# Calculated elastic constant C11, elastic constant C33, volume per atom and elastic constant C12 of crystals of space group R3m

The table below lists the elastic constant C11, elastic constant C33, volume per atom and elastic constant C12 of 10 crystals of space group R3m, calculated with PET-OMAD-S in UPET.

```
crystal     C11 (GPa)  C33 (GPa)  volume per atom (Å³)  C12 (GPa)
Mg6HgTe7         56.6       55.5                  33.5      34.40
Li2Cu            59.3       78.8                  13.8      43.23
Ga3InSb3As       87.9       94.1                  28.4      31.48
Zn3CdHgS5        97.9      127.4                  21.4      51.81
ScAgSeS         127.5       96.7                  19.7      52.62
Si9Ge           159.1      167.3                  20.3      53.47
GeSn2C2         206.8      141.1                  17.0      69.74
HfTaC           292.3      294.0                  14.8     118.07
ZrHfAl4C5       364.8      354.6                  11.8     128.03
HfSiGe4N8       442.4      496.9                  10.3     167.57
```

The largest volume per atom in the table belongs to Mg6HgTe7 (33.5 Å³), the smallest to HfSiGe4N8 (10.3 Å³). As a general tendency, a higher elastic constant C12 goes with a smaller volume per atom in this table. One exception: Si9Ge has the higher elastic constant C12 (53.47 GPa against 43.23 GPa for Li2Cu), yet its volume per atom (20.3 Å³) is larger than that of Li2Cu (13.8 Å³). For the 3 entries that contain hafnium, the mean volume per atom comes to 12.3 Å³. For the rest it is 22.0 Å³.